Data brief: band gap and mean nearest-neighbour distance of sheets that contain phosphorus

The table lists the band gap and mean nearest-neighbour distance of 7 sheets that contain phosphorus, calculated with GFN1-xTB in tblite.

| crystal | form | band gap (eV) | mean nearest-neighbour distance (Å) |
|---|---|---|---|
| BP | turned 180°, B over B | 0.72 | 1.8874 |
| B6P5N | single layer | 1.11 | 1.7221 |
| B4P3N | single layer | 1.34 | 1.6638 |
| B3P2N | single layer | 0.84 | 1.5986 |
| B3PN2 | single layer | 1.96 | 1.5390 |
| B4PN3 | single layer | 2.67 | 1.5178 |
| B6PN5 | single layer | 2.84 | 1.4817 |

B6PN5 has the largest band gap (2.84 eV), while BP has the smallest band gap (0.72 eV). The band gap and the mean nearest-neighbour distance broadly run in opposite directions: crystals with a larger band gap generally have a smaller mean nearest-neighbour distance. For B6P5N and B3P2N the order is different: B6P5N has the larger band gap (1.11 eV versus 0.84 eV), while its mean nearest-neighbour distance (1.7221 Å) is larger than that of B3P2N (1.5986 Å).